Calculations with HSE06 in the unnamed code provided the density, band gap and lattice parameter a of the 12 crystals of space group I-4m2 that contain selenium collected in the following table. The column for mean atomic mass is derived from the composition of each crystal rather than from the calculations.

\begin{tabular}{lrrrr}
\hline
crystal & density (g/cm³) & band gap (eV) & mean atomic mass (u) & a (Å) \\
\hline
Mg2Zn3SeS4 & 3.46 & 3.5 & 45.2 & 3.932 \\
Zn3Be2SeS4 & 3.85 & 3.9 & 42.1 & 3.698 \\
Al2CuAsSe2 & 4.36 & 1.8 & 58.4 & 3.960 \\
Zn3Cd2SeS4 & 4.61 & 2.3 & 62.8 & 3.981 \\
Mg2Cd3Se5 & 4.65 & 2.2 & 78.1 & 4.298 \\
Mg2Zn2HgSe5 & 5.02 & 1.9 & 77.5 & 4.161 \\
ZnCd4Te4Se & 5.60 & 1.5 & 110.4 & 4.523 \\
Zn3Hg2SeS4 & 5.86 & 1.2 & 80.5 & 3.985 \\
Cd3Hg2SeS4 & 5.96 & 1.0 & 94.6 & 4.211 \\
In2AgBiSe2 & 6.19 & 0.0 & 117.4 & 4.472 \\
In2CuBiSe2 & 6.30 & 0.0 & 110.0 & 4.400 \\
In2AuBiSe2 & 7.08 & 0.0 & 132.3 & 4.479 \\
\hline
\end{tabular}

On average, the band gap is 0.0 eV for the 3 crystals that contain indium and 2.1 eV for the others. As a rule, though with some deviations, the crystals whose density is higher are those whose band gap is smaller. Mg2Cd3Se5 and Al2CuAsSe2 do not follow the tendency. The density is 4.65 g/cm³ for Mg2Cd3Se5 and 4.36 g/cm³ for Al2CuAsSe2, so higher for Mg2Cd3Se5, while the band gap of Mg2Cd3Se5 (2.2 eV) is larger than that of Al2CuAsSe2 (1.8 eV).